Calculated minimum optical phonon frequency and formation energy for crystals of three elements

The values in the following table are the minimum optical phonon frequency and formation energy of 9 crystals of three elements. I obtained them from r2SCAN+rVV10 calculations carried out in the unnamed plane-wave code.

```
crystal  structure  min. optical phonon at Γ (cm⁻¹)  formation energy (eV/atom)
MoSnS4        P2/m                              −76                       −0.58
CoPbH3        Cmcm                              −46                        0.28
TiMoTe4      P-6m2                               22                       −0.50
WMoSe4       P-6m2                               23                       −0.69
Pb3SeS2       Immm                               26                       −0.71
GeSb2S4        R3m                               41                       −0.27
WMoO6       Pmn2_1                               41                       −2.16
Hf3NbS8      P-3m1                               67                       −1.69
Sc5AlN6      P-6m2                              141                       −1.97
```

Where one crystal has a higher minimum optical phonon frequency than another, its formation energy is usually lower. The formation energy of GeSb2S4 is higher than that of WMoSe4 (−0.27 eV/atom against −0.69 eV/atom), even though GeSb2S4 has the higher minimum optical phonon frequency (41 cm⁻¹ against 23 cm⁻¹). The minimum optical phonon frequency ranges from −76 cm⁻¹ for MoSnS4 to 141 cm⁻¹ for Sc5AlN6. Imaginary frequencies are written here with a minus sign. When the table contains one, the structure is not stable in the form shown.